The table below lists the net spin moments per atom of 9 crystals that contain manganese, calculated with WC in FLEUR MaX-R8.1. The geometries used here come from an earlier relaxation with PBE. The mean atomic mass follows from the formula alone and was not calculated.

```
crystal            net moment per atom (μB)  mean atomic mass (u)
Mn2AlB2 (Cmmm)                        0.139                    32
MnCoNi2B2 (Fmm2)                      0.470                    42
MnNi (P4/mmm)                         2.189                    57
MnFeCo3Ni3 (P4mm)                     1.481                    58
MnGa2Mo (P2_1/m)                      0.598                    73
Mn6GaBi (P-6m2)                       1.308                    76
MnCdSe2 (R-3m)                        0.000                    81
Mn2ZnPt (P4/mmm)                      0.000                    93
MnPd3 (I4/mmm)                        1.162                    94
```

In this set of crystals, the mean atomic mass and the net spin moment per atom do not appear to be related in any clear way.